The table gives calculated values for 6 sheets that contain chromium. It shows the density of states near the Fermi level and net spin moment per atom. We used rVV10 in the unnamed plane-wave code for all of them.

\begin{tabular}{lrrr}
\hline
crystal & form & DOS within 0.2 eV of the Fermi level (states/eV per atom) & net moment per atom (μB) \\
\hline
CrGa2S4 & single layer & 0.394 & 0.298 \\
VCrP2Se8 & 2 layers & 0.399 & 0.403 \\
CrCuBr4 & single layer & 0.582 & 0.500 \\
VCr2Te4Se2 & 2 layers & 0.539 & 0.631 \\
CrSe2 & parallel, Se over Cr & 0.757 & 0.712 \\
CrTe2 & 4 layers & 0.576 & 0.823 \\
\hline
\end{tabular}

- CrSe2 has the highest density of states near the Fermi level in the table, at 0.757 states/eV per atom. CrGa2S4 has the lowest density of states near the Fermi level, at 0.394 states/eV per atom.
- Crystals with a higher density of states near the Fermi level mostly have a larger net spin moment per atom as well. This is a trend, not a strict rule.
- CrCuBr4 does not fit the trend when compared with VCr2Te4Se2. It has the higher density of states near the Fermi level of the two (0.582 states/eV per atom and 0.539 states/eV per atom). However, its net spin moment per atom is smaller (0.500 μB and 0.631 μB).
- CrCuBr4 and CrTe2 have almost the same density of states near the Fermi level, 0.582 states/eV per atom and 0.576 states/eV per atom. But their net spin moment per atom is clearly different: 0.500 μB for CrCuBr4 and 0.823 μB for CrTe2.